# Crystals of space group P-3m1: band gap, density and mean nearest-neighbour distance

Here are the calculated band gap, density and mean nearest-neighbour distance of 10 crystals of space group P-3m1. Method: rev-vdW-DF2, run in CP2K.

```
crystal  band gap (eV)  density (g/cm³)  mean nearest-neighbour distance (Å)
AlGa2N3            1.3             6.20                                 2.09
Nb3C2              0.0             7.75                                 2.17
Zr2TiN3            0.0             6.74                                 2.22
Hf3TiS8            0.4             5.59                                 2.48
CaZn2P2            0.9             4.02                                 2.54
SrZn2P2            0.7             4.49                                 2.59
ZrSeS              0.5             4.67                                 2.62
BaZn2P2            0.4             4.86                                 2.64
In3Pd2             0.0             8.99                                 2.78
BiTe               0.0             7.71                                 3.15
```

Crystals with a larger band gap mostly have a lower density. The trend fails for AlGa2N3 and ZrSeS. AlGa2N3 has the larger band gap of the two, 1.3 eV against 0.5 eV. Still, its density is higher, at 6.20 g/cm³ against 4.67 g/cm³. Going down the group gives a steady fall in band gap: CaZn2P2 0.9 eV, SrZn2P2 0.7 eV, BaZn2P2 0.4 eV.